## Calculated lattice parameter a, density and density of states near the Fermi level, crystals with the rock-salt structure

I computed lattice parameter a, density and density of states near the Fermi level for 15 crystals with the rock-salt structure with WC, using Quantum ESPRESSO. The results are in the table. The mean atomic mass column comes straight from the formula.

```json
[
  {"crystal": "FeN", "mean atomic mass (u)": 34.9, "a (Å)": 3.9876, "density (g/cm³)": 7.3, "DOS within 0.2 eV of the Fermi level (states/eV per atom)": 1.23},
  {"crystal": "VC", "mean atomic mass (u)": 31.5, "a (Å)": 4.1252, "density (g/cm³)": 6.0, "DOS within 0.2 eV of the Fermi level (states/eV per atom)": 0.55},
  {"crystal": "VO", "mean atomic mass (u)": 33.5, "a (Å)": 4.1349, "density (g/cm³)": 6.3, "DOS within 0.2 eV of the Fermi level (states/eV per atom)": 1.15},
  {"crystal": "FeO", "mean atomic mass (u)": 35.9, "a (Å)": 4.2489, "density (g/cm³)": 6.2, "DOS within 0.2 eV of the Fermi level (states/eV per atom)": 0.62},
  {"crystal": "WC", "mean atomic mass (u)": 97.9, "a (Å)": 4.3574, "density (g/cm³)": 15.7, "DOS within 0.2 eV of the Fermi level (states/eV per atom)": 0.52},
  {"crystal": "TaC", "mean atomic mass (u)": 96.5, "a (Å)": 4.4491, "density (g/cm³)": 14.6, "DOS within 0.2 eV of the Fermi level (states/eV per atom)": 0.31},
  {"crystal": "NbC", "mean atomic mass (u)": 52.5, "a (Å)": 4.4597, "density (g/cm³)": 7.9, "DOS within 0.2 eV of the Fermi level (states/eV per atom)": 0.36},
  {"crystal": "ScN", "mean atomic mass (u)": 29.5, "a (Å)": 4.4717, "density (g/cm³)": 4.4, "DOS within 0.2 eV of the Fermi level (states/eV per atom)": 0.03},
  {"crystal": "GaAs", "mean atomic mass (u)": 72.3, "a (Å)": 5.3163, "density (g/cm³)": 6.4, "DOS within 0.2 eV of the Fermi level (states/eV per atom)": 0.54},
  {"crystal": "InAs", "mean atomic mass (u)": 94.9, "a (Å)": 5.6593, "density (g/cm³)": 7.0, "DOS within 0.2 eV of the Fermi level (states/eV per atom)": 0.56},
  {"crystal": "ZnTe", "mean atomic mass (u)": 96.5, "a (Å)": 5.6618, "density (g/cm³)": 7.1, "DOS within 0.2 eV of the Fermi level (states/eV per atom)": 0.51},
  {"crystal": "GaSb", "mean atomic mass (u)": 95.7, "a (Å)": 5.7028, "density (g/cm³)": 6.9, "DOS within 0.2 eV of the Fermi level (states/eV per atom)": 0.55},
  {"crystal": "LaSe", "mean atomic mass (u)": 108.9, "a (Å)": 6.0289, "density (g/cm³)": 6.6, "DOS within 0.2 eV of the Fermi level (states/eV per atom)": 0.57},
  {"crystal": "YTe", "mean atomic mass (u)": 108.3, "a (Å)": 6.0889, "density (g/cm³)": 6.4, "DOS within 0.2 eV of the Fermi level (states/eV per atom)": 0.55},
  {"crystal": "InTe", "mean atomic mass (u)": 121.2, "a (Å)": 6.1681, "density (g/cm³)": 6.9, "DOS within 0.2 eV of the Fermi level (states/eV per atom)": 0.46}
]
```

InTe has the largest lattice parameter a in the table, 6.1681 Å. FeN has the smallest, 3.9876 Å. A higher mean atomic mass tends to go with a larger lattice parameter a, though not in every case. Compare FeO and ScN. The mean atomic mass of FeO is higher (35.9 u against 29.5 u), but its lattice parameter a, 4.2489 Å, is smaller than that of ScN, 4.4717 Å. The tendency fails likewise for WC and GaAs. Of the two, WC has the higher mean atomic mass (97.9 u versus 72.3 u), but its lattice parameter a is smaller, at 4.3574 Å versus 5.3163 Å. VC 4.1252 Å, NbC 4.4597 Å, TaC 4.4491 Å: one element moves down the periodic table, and the lattice parameter a goes up and down.